The table below lists the maximum gap near the Fermi level and maximum atomic spin moment of 18 point defects in crystals that contain silicon, all calculated with HSE06 in the unnamed plane-wave code. Before these calculations, all structures had been relaxed using r2SCAN.

```
crystal	crystal structure	defect	max. gap near the Fermi level (eV)	max. spin moment of an atom (μB)
Tl2HgSiTe4	I-42m	H interstitial, cell of 33 atoms	0.38	0.20
Si3GeO8	C2	B-doped, cell of 48 atoms	5.29	0.34
In2Si2O7	Fd-3m	Zn-doped, cell of 44 atoms	3.35	0.16
CdSiAs2	I-42d	Au-doped, cell of 40 atoms	0.82	0.16
MgCu2SiS4	Pmn2_1	Cl-doped, cell of 32 atoms	1.56	0.28
SrSiO3	C2/c	B-doped, cell of 30 atoms	3.81	0.38
Cu2SiS3	Cc	V-doped, cell of 36 atoms	0.96	1.32
Mg2SiO4	Cmc2_1	B-doped, cell of 42 atoms	3.77	0.63
Si5GeN8	I-4	10% Al	4.56	0.07
ZnSiO3	R-3	B-doped, cell of 40 atoms	4.74	0.23
SiGe3O8	C2/m	Si vacancy, cell of 47 atoms	2.68	0.72
ZnSiN2	I-42d	Li-doped, cell of 32 atoms	4.12	0.17
Si2GeN4	Imma	Ge vacancy, cell of 55 atoms	1.29	0.53
ThSiO4	I4_1/amd	Th vacancy, cell of 35 atoms	4.40	0.40
SiC	zinc blende	W-doped, cell of 54 atoms	1.35	0.81
YSiTe3	–	Si-on-Te antisite, sheet, cell of 40 atoms	1.38	0.56
CdAg2SiS4	Pmn2_1	Cu-doped, cell of 32 atoms	2.02	0.37
SiO2	P4_12_12	6.25% Fe	2.26	3.25
```

In this set, the H interstitial in Tl2HgSiTe4 has the smallest maximum gap near the Fermi level, at 0.38 eV, and B-doped Si3GeO8 the largest maximum gap near the Fermi level, at 5.29 eV. Set against each other, the maximum atomic spin moment and the maximum gap near the Fermi level of these crystals show no clear connection. The mean maximum gap near the Fermi level is 3.79 eV for the 8 crystals that contain oxygen and 1.84 eV for all the others.